The values in the table were obtained from PBE+D3(BJ) calculations in VASP 6.6.1 and cover the distance to the site's neighbours, change in volume per atom and substitution energy of 8 point defects in crystals that contain indium.

| crystal | crystal structure | defect | mean distance to neighbours (Å) | change in volume (%) | substitution energy (eV) |
|---|---|---|---|---|---|
| NbInTe2Se2 | P2/m | Cl-doped, cell of 24 atoms | 2.785 | 1.0 | -1.1 |
| GaInSe2 | R3m | I-doped, +2% biaxial strain in the (0001) plane, cell of 28 atoms | 2.864 | 0.9 | 0.9 |
| InTe | P6_3/mmc | Pb-doped, cell of 32 atoms | 3.004 | 0.6 | 0.9 |
| GaInTeSe | R3m | Bi-doped, +1% biaxial strain in the (0001) plane, cell of 28 atoms | 2.769 | 0.2 | 1.0 |
| InSe | P-6m2 | Hg-doped, cell of 32 atoms | 2.721 | -0.9 | 1.1 |
| Ga3InSeS3 | P3m1 | As-doped, cell of 32 atoms | 2.397 | -0.9 | 1.7 |
| GaInS2 | R3m | Hg-doped, cell of 28 atoms | 2.581 | -1.1 | 1.5 |
| LiInI2Br2 | P2/m | Ge-doped, cell of 24 atoms | 2.801 | -1.6 | 1.4 |

A larger distance to the site's neighbours tended to go with a lower substitution energy in this set. The tendency did not hold for Ge-doped LiInI2Br2 and Bi-doped GaInTeSe. Although the distance to the site's neighbours of Ge-doped LiInI2Br2 was larger (2.801 Å, compared with 2.769 Å), its substitution energy came out higher (1.4 eV, compared with 1.0 eV). For Cl-doped NbInTe2Se2 and Bi-doped GaInTeSe, the distance to the site's neighbours was almost the same (2.785 Å and 2.769 Å), while the substitution energy was clearly different (-1.1 eV and 1.0 eV). We compared the 3 crystals that contain tellurium with the rest: their mean distance to the site's neighbours was 2.853 Å, compared with 2.673 Å for the others. In this set, the distance to the site's neighbours was largest for Pb-doped InTe, with 3.004 Å, and smallest for As-doped Ga3InSeS3, with 2.397 Å. All defects were treated as neutral. Their energies were taken relative to the pure elements, with which the atoms were exchanged.